Crystals that contain calcium: calculated formation energy and band gap

The table below lists the formation energy and band gap of 11 crystals that contain calcium, calculated with HSE06 in the unnamed plane-wave code. Note on the mean atomic mass: it follows from the composition and is not an output of the calculations.

```
crystal,formation energy (eV/atom),band gap (eV),mean atomic mass (u)
BaCa7Pb16 (Pm),-0.381,0.000,155.5
Ca3ZrHf2N6 (C2/m),-1.630,1.433,54.4
Ca6SeS5 (P-62m),-2.215,3.572,40.0
CaPd4O8 (R-3m),-0.612,0.000,45.7
CaCuAuSn2 (P2/m),-0.416,0.000,107.6
Ca2SiGeO6 (Fm-3m),-2.583,4.101,27.7
CaPb3F8 (Pm-3m),-2.803,5.805,67.8
Ca3Zr2HfN6 (C2/m),-1.618,1.415,47.1
CaInAgSe3 (Cm),-0.986,1.291,83.3
BaCaPb4 (Pnma),-0.434,0.000,167.7
CaZrF6 (Fm-3m),-4.032,9.319,30.7
```

The band gap and the formation energy broadly move in opposite directions: crystals with a larger band gap mostly show a lower formation energy.